In this exercise we work with 17 films that contain aluminium, whose ionisation energy, band gap and electron affinity were computed at the TPSS level in VASP 6.6.1. Structural relaxation was not part of these runs: it had been done before with PBEsol.

```
crystal              crystal structure                    film  ionisation energy (eV)  band gap (eV)  electron affinity (eV)
AlCoO3(0001)                       R-3                  17.1 Å                   6.167           1.00                   5.165
AlGa2In2P5(010)                   Imm2                   6.0 Å                   5.171           0.25                   4.917
Al3SbAs2(100)                     Imm2                  10.3 Å                   5.213           0.71                   4.507
Al2BSbAs2(100)                    Imm2                   7.8 Å                   5.266           0.77                   4.496
Al2GaAs3(100)                    I-4m2                  10.0 Å                   5.238           0.78                   4.454
Al3AsP2(010)                      Imm2                  11.7 Å                   5.559           1.11                   4.452
Al4Sb3As(010)                       Cm                  10.7 Å                   4.975           0.55                   4.426
AlSb(110)                  zinc blende                  10.9 Å                   4.876           0.51                   4.362
Al5As2P3(11-20)                    R3m                   7.9 Å                   5.646           1.30                   4.343
AlGaO3(11-20)                      R3m                   6.2 Å                   6.804           2.56                   4.245
AlGa2SbP2(11-20)                     –  8 Å, Sb at the surface                   5.029           0.94                   4.094
Al2Ga4BiSbP4(11-20)                  –  8 Å, Bi at the surface                   4.787           0.89                   3.900
Ga3AlAs4(11-20)                   P3m1                  10.0 Å                   5.198           1.32                   3.880
Al2PN(11-20)                       R3m                   6.9 Å                   5.294           1.55                   3.747
AlGaIn3As5(11-20)                  R3m                   4.2 Å                   5.242           1.70                   3.538
AlN(10-10)                    wurtzite                   8.1 Å                   5.623           2.71                   2.910
ScAlGaN3(110)                     I4mm                   8.6 Å                   4.052           1.68                   2.371
```

Next, set electron affinity against band gap. On the whole, the crystals with a larger electron affinity are those with a smaller band gap. AlCoO3(0001) runs against this trend. Its electron affinity is larger than that of AlSb(110) (5.165 eV against 4.362 eV), yet its band gap is larger (1.00 eV against 0.51 eV).